### A survey of point defects in crystals that contain oxygen: computed distance to the site's neighbours and change in volume per atom

The table below collects the distance to the site's neighbours and change in volume per atom of 10 point defects in crystals that contain oxygen, all of which were calculated at the PET-OMat-S+D3(BJ) level with UPET 0.3.1.

```
crystal,crystal structure,defect,mean distance to neighbours (Å),change in volume (%)
V2O5,Pmmn,10% N,1.687,-2.39
ZrHf3O8,Amm2,"Ta-doped, cell of 24 atoms",1.965,-1.53
ZrO2,P4_2/nmc,"Ga-doped, cell of 24 atoms",1.896,-1.39
LiTaO3,R3c,25% Ga,1.986,-0.53
Zn2PHO5,P-1,"Cu-doped, cell of 36 atoms",2.047,-0.32
MgZnO2,R-3m,"6.25% Au, −1.5% biaxial strain in the (0001) plane",2.306,1.06
ZnSiO3,R-3,12.5% Sn,2.046,3.62
LiHO,P4/nmm,"Pb-doped, −1% biaxial strain in the (001) plane, cell of 24 atoms",2.333,4.96
SiGeO4,P2_1/c,25% Sb,1.972,6.47
Li2O,Pnma,"Se-doped, cell of 48 atoms",2.304,7.22
```

On the whole, the distance to the site's neighbours and the change in volume per atom rise together: where the distance to the site's neighbours is larger, the change in volume per atom is usually larger too. One departure from the trend concerns Cu-doped Zn2PHO5 and SiGeO4 with 25% Sb. Although the distance to the site's neighbours of Cu-doped Zn2PHO5 is larger, at 2.047 Å compared with 1.972 Å, its change in volume per atom is smaller, −0.32 % against 6.47 %. The largest distance to the site's neighbours in the set belongs to Pb-doped LiHO (2.333 Å), and the smallest to V2O5 with 10% N (1.687 Å).